**Minimum direct gap, density, mean nearest-neighbour distance and formation energy for crystals of space group R-3m**

The table below lists the minimum direct gap, density, mean nearest-neighbour distance and formation energy of 8 crystals of space group R-3m, calculated with revPBE in GPAW.

| crystal | minimum direct gap (eV) | density (g/cm³) | mean nearest-neighbour distance (Å) | formation energy (eV/atom) |
|---|---|---|---|---|
| Pb2TeSe | 0.70 | 7.734 | 3.186 | -0.47 |
| ScInN2 | 2.29 | 6.296 | 2.294 | -0.62 |
| YAlN2 | 2.23 | 5.093 | 2.231 | -1.07 |
| GaInN2 | 0.54 | 7.660 | 2.227 | 0.34 |
| ScAuF4 | 0.91 | 6.021 | 2.204 | -2.47 |
| InAlN2 | 1.99 | 6.489 | 2.169 | -0.14 |
| ScCuF4 | 0.81 | 3.993 | 2.166 | -2.66 |
| ScAlN2 | 2.64 | 4.095 | 2.139 | -1.32 |

Crystals with a larger mean nearest-neighbour distance mostly have a higher density as well. For YAlN2 and InAlN2, the tendency is reversed. Although YAlN2 has the larger mean nearest-neighbour distance (2.231 Å against 2.169 Å), its density of 5.093 g/cm³ is lower than that of InAlN2, 6.489 g/cm³. In the data for ScInN2 and GaInN2, too, the tendency does not hold. The mean nearest-neighbour distance is larger for ScInN2 (2.294 Å) than for GaInN2 (2.227 Å), yet the density of ScInN2 is lower, with 6.296 g/cm³ against 7.660 g/cm³. At 3.186 Å, the mean nearest-neighbour distance of Pb2TeSe is the largest in the table, while ScAlN2 has the smallest, 2.139 Å. With almost equal mean nearest-neighbour distance, 2.169 Å for InAlN2 and 2.139 Å for ScAlN2, the two differ clearly in density: 6.489 g/cm³ against 4.095 g/cm³.

As calculated with revPBE, volumes are usually slightly above measured values, so the densities are slightly low.